Calculated volume per atom and formation energy of crystals of space group P6/mmm that contain germanium

The table collects the calculated volume per atom and formation energy of 8 crystals of space group P6/mmm that contain germanium, obtained with PBE as implemented in VASP 6.6.1. It should be kept in mind that the mean atomic mass follows from the formula and is not a calculated result.

| crystal | volume per atom (Å³) | formation energy (eV/atom) | mean atomic mass (u) |
|---|---|---|---|
| MgCr6Ge6 | 14.12 | -0.033 | 59 |
| VFe6Ge6 | 13.41 | -0.133 | 63 |
| TiFe6Ge6 | 13.51 | -0.223 | 63 |
| TiMn6Ge6 | 13.98 | -0.244 | 63 |
| HfFe6Ge6 | 13.76 | -0.246 | 73 |
| ZrFe6Ge6 | 13.83 | -0.274 | 66 |
| HoAl2Fe2Ge | 15.78 | -0.359 | 67 |
| ErNi6Si2Ge4 | 13.49 | -0.447 | 67 |

Crystals with a higher formation energy tend to have a lower mean atomic mass. Counter to the trend, HfFe6Ge6 shows a mean atomic mass of 73 u, which is higher than the 67 u found for HoAl2Fe2Ge, even though HfFe6Ge6 has the higher formation energy (-0.246 eV/atom against -0.359 eV/atom). Along the series TiFe6Ge6 -0.223 eV/atom, ZrFe6Ge6 -0.274 eV/atom, HfFe6Ge6 -0.246 eV/atom, in which one element is replaced by the next member of its group, the formation energy does not change monotonically.

With PBE, volumes are in general slightly overestimated, so that the densities come out slightly too low.